**Calculated band gap, volume per atom and density of crystals of space group R3m that contain phosphorus**

For 14 crystals of space group R3m that contain phosphorus, the band gap, volume per atom and density were calculated with r2SCAN, using VASP 6.6.1. The results are given in the following table.

| crystal | band gap (eV) | volume per atom (Å³) | density (g/cm³) |
|---|---|---|---|
| In5SbAs2P2 | 0.0 | 28.626 | 5.265 |
| BSbAsP | 0.0 | 18.941 | 5.227 |
| B4As2PN | 0.0 | 11.322 | 4.364 |
| GaIn6As6P | 0.0 | 27.310 | 5.382 |
| Hf2PC | 0.0 | 19.311 | 8.598 |
| In5AsP3N | 0.0 | 24.130 | 5.202 |
| GaSbAsP | 0.3 | 28.672 | 4.306 |
| CuSiPS | 0.4 | 17.657 | 3.636 |
| In5AsP4 | 0.7 | 26.269 | 4.886 |
| ZnIn4P4S | 1.0 | 24.675 | 4.580 |
| Ga7As3P4 | 1.4 | 21.277 | 4.664 |
| CsScPBr | 2.1 | 29.915 | 4.007 |
| RbScPBr | 2.4 | 28.242 | 3.547 |
| KScPBr | 2.5 | 26.709 | 3.030 |

The highest density in the table was found for Hf2PC (8.598 g/cm³), the lowest for KScPBr (3.030 g/cm³). In most cases, a larger band gap was accompanied by a lower density. This did not hold for In5AsP4 and B4As2PN. The band gap of In5AsP4, 0.7 eV, exceeded that of B4As2PN, 0.0 eV, but the density of In5AsP4 was higher, at 4.886 g/cm³ against 4.364 g/cm³. Among the crystals in the table, 3 contain bromine. Their mean density was 3.528 g/cm³, while that of the others was 5.101 g/cm³.

The calculations themselves did not show that all the crystals were attainable, and some were known only as theoretical structures.